## Crystals of space group C2, computed formation energy, maximum zone-centre phonon frequency without LO shift, mean nearest-neighbour distance and density

Calculated formation energy, maximum zone-centre phonon frequency without LO shift, mean nearest-neighbour distance and density for 19 crystals of space group C2 follow. Method: PBE, program: unnamed code.

| crystal | formation energy (eV/atom) | max. phonon at Γ, no LO shift (cm⁻¹) | mean nearest-neighbour distance (Å) | density (g/cm³) |
|---|---|---|---|---|
| AlInHgTe2Se2 | -0.46 | 324.32 | 2.580 | 5.60 |
| PdPt5Si3 | -0.71 | 339.92 | 2.483 | 13.65 |
| Ti2GeO6 | -2.54 | 943.37 | 1.784 | 2.67 |
| AlInHgSe2O2 | -1.04 | 811.01 | 2.113 | 5.31 |
| Ge2Se3S | -0.27 | 346.65 | 2.331 | 4.00 |
| Si2GeO6 | -2.37 | 1084.08 | 1.645 | 3.04 |
| CdSi2SnO7 | -2.14 | 1022.27 | 1.731 | 4.88 |
| Au4N3F3 | 0.40 | 610.67 | 2.042 | 9.51 |
| YTiTa2O8 | -2.96 | 776.21 | 1.966 | 7.43 |
| Sc4AlGaN6 | -1.39 | 650.17 | 2.164 | 4.65 |
| YScSi2O7 | -3.19 | 1026.45 | 1.739 | 3.66 |
| Ga3In2Sb5 | -0.14 | 199.34 | 2.730 | 5.36 |
| SrAg4PbO4 | -0.85 | 471.24 | 2.139 | 6.87 |
| ZnSi2SnO7 | -2.17 | 1093.37 | 1.712 | 4.55 |
| LaYNb2O8 | -3.15 | 781.79 | 1.970 | 5.57 |
| LaYTa2O8 | -3.23 | 785.20 | 1.982 | 7.46 |
| LuScTa2O8 | -3.16 | 791.02 | 1.959 | 8.37 |
| CuAuSn4Bi4 | 0.02 | 133.90 | 2.889 | 9.34 |
| In2AsP | -0.24 | 300.17 | 2.612 | 4.97 |

Maximum zone-centre phonon frequency without LO shift is highest for ZnSi2SnO7, at 1093.37 cm⁻¹, and lowest for CuAuSn4Bi4, at 133.90 cm⁻¹. Crystals with a larger mean nearest-neighbour distance mostly have a lower maximum zone-centre phonon frequency without LO shift. The tendency does not hold for AlInHgSe2O2 and YTiTa2O8. Despite a larger mean nearest-neighbour distance (2.113 Å against 1.966 Å), AlInHgSe2O2 has a higher maximum zone-centre phonon frequency without LO shift, 811.01 cm⁻¹ against 776.21 cm⁻¹. Averaged over the 11 crystals that contain oxygen, maximum zone-centre phonon frequency without LO shift is 871.46 cm⁻¹. Over the remaining crystals it is 363.14 cm⁻¹. These calculations do not show whether every one of these crystals can be made. Some exist only on paper.